VASP calculations with HSEsol supplied the ionisation energy and band gap of the 8 films that contain antimony tabulated below. All structures were first relaxed with PBE.

| crystal | crystal structure | film | ionisation energy (eV) | band gap (eV) |
|---|---|---|---|---|
| Li3Sb(110) | Fm-3m | 4.6 Å | 3.809 | 1.14 |
| BiSb(010) | P2_1/m | 11.2 Å | 4.731 | 0.38 |
| GaInSbAs(100) | Pmm2 | 19.7 Å | 4.999 | 0.73 |
| In2SbAs(100) | Pmn2_1 | 9.1 Å | 5.190 | 1.27 |
| GaInSb2(11-20) | P3m1 | 9.1 Å | 5.200 | 1.44 |
| AlGa2Sb2As(11-20) | P3m1 | 8.6 Å | 5.265 | 1.41 |
| InSb(110) | zinc blende | 4.7 Å | 5.275 | 1.64 |
| AlGa2Sb3(100) | Imm2 | 4.4 Å | 5.434 | 1.75 |

The ionisation energy ranges from 3.809 eV for Li3Sb(110) to 5.434 eV for AlGa2Sb3(100). The ionisation energy and the band gap mostly rise together in this table. Compared with Li3Sb(110), BiSb(010) has a higher ionisation energy, 4.731 eV against 3.809 eV. Even so, its band gap of 0.38 eV is smaller than that of Li3Sb(110), 1.14 eV. A mean ionisation energy of 5.224 eV holds for the 4 crystals that contain gallium. For the remaining crystals it is 4.751 eV.